Crystals that contain indium: band gaps

The table below gives the band gaps of 9 crystals that contain indium, calculated with Hartree-Fock in VASP. All structures had first been relaxed with r2SCAN, and the calculations were made on those. The mean atomic mass is simply derived from the formula and is not a calculated result.

| crystal | structure | band gap (eV) | mean atomic mass (u) |
|---|---|---|---|
| CuInS2 | I-42d | 8.030 | 60.6 |
| InS | Pnnm | 8.001 | 73.4 |
| In5AsP4 | Imm2 | 6.576 | 77.3 |
| In3AsP2 | I-4m2 | 6.489 | 80.2 |
| In4Cu4Se7S | Imm2 | 7.298 | 81.1 |
| InCuSe2 | I-42d | 7.176 | 84.1 |
| InSe | Pnnm | 6.992 | 96.9 |
| In8Ge2Sb4SeS | Amm2 | 5.361 | 103.9 |
| In4GeSb2Se | I-42m | 5.430 | 106.8 |

The band gap ranges from 5.361 eV for In8Ge2Sb4SeS to 8.030 eV for CuInS2. The mean atomic mass and the band gap tend to move in opposite directions: crystals with a higher mean atomic mass mostly show a smaller band gap.

An exception can be seen in In4Cu4Se7S, whose mean atomic mass (81.1 u) is higher than that of In5AsP4 (77.3 u), while its band gap (7.298 eV) is larger than that of In5AsP4 (6.576 eV). A further exception concerns InCuSe2 and In3AsP2: InCuSe2 has the higher mean atomic mass of the two (84.1 u against 80.2 u), yet its band gap is larger than that of In3AsP2 (7.176 eV against 6.489 eV). Of the crystals in the table, 3 contain copper. Their mean band gap is 7.501 eV, while that of the others is 6.475 eV.